On the maximum gap near the Fermi level and substitution energy of chlorine-doped crystals that contain tellurium

For 6 chlorine-doped crystals that contain tellurium, the maximum gap near the Fermi level and substitution energy were calculated with r2SCAN, using GPAW 26.7.0. The results are collected in the following table.

```
crystal     crystal structure                             defect  max. gap near the Fermi level (eV)  substitution energy (eV)
Zn2TeSe                 P-4m2         Cl-doped, cell of 32 atoms                                1.44                     1.382
Cd4Te3S                  Pmm2         Cl-doped, cell of 32 atoms                                0.89                     0.652
Ga7Te10                   R32         Cl-doped, cell of 34 atoms                                1.03                    −0.083
Sb4Te3Se3                   –  Cl-doped, sheet, cell of 20 atoms                                0.36                    −0.153
Zn6TeSe3S2                 Pm         Cl-doped, cell of 24 atoms                                1.10                     1.439
Pb3TeS2                 P-3m1         Cl-doped, cell of 24 atoms                                0.23                    −0.544
```

Of all the crystals listed, Cl-doped Zn2TeSe had the largest maximum gap near the Fermi level and Cl-doped Pb3TeS2 the smallest. In most cases, a crystal with a larger maximum gap near the Fermi level than another also had a higher substitution energy. One exception was Cl-doped Zn2TeSe: its maximum gap near the Fermi level was larger than that of Cl-doped Zn6TeSe3S2 (1.44 eV against 1.10 eV), yet its substitution energy, 1.382 eV, was lower than the 1.439 eV of Cl-doped Zn6TeSe3S2. The defect energies referred to neutral defects and to atoms exchanged with the pure elements.